# Results for crystals of three elements: density and volume per atom

Each of the 12 crystals of three elements in the table was calculated with PBEsol in the unnamed code, and the table gives the resulting density and volume per atom.

| crystal | structure | density (g/cm³) | volume per atom (Å³) |
|---|---|---|---|
| ThScAs2 | P4/mmm | 7.4 | 23.90 |
| ThCoSi3 | I4mm | 7.8 | 16.03 |
| BaAl2Ga2 | Fmmm | 4.9 | 22.37 |
| NaBiS2 | Cccm | 5.3 | 23.13 |
| Al2SiO5 | C2/c | 4.0 | 8.50 |
| Ni2PtSi3 | P-4m2 | 8.1 | 13.52 |
| Sc3AlN | Pm-3m | 3.5 | 16.70 |
| NaTa2O5 | Cmmm | 8.0 | 12.11 |
| In2AsP | P3m1 | 5.2 | 26.74 |
| Sr2TiO4 | I4/mmm | 5.1 | 13.37 |
| ThK2F6 | P-62m | 5.0 | 15.71 |
| Ti3NbN4 | Pmmm | 6.3 | 9.62 |

In this table, volume per atom and density show no clear relation to each other. The density of a crystal follows from two quantities: the mean atomic mass and the volume per atom. Dividing the first, in u, by the second, in Å³, and multiplying by 1.6605 yields the density in g/cm³.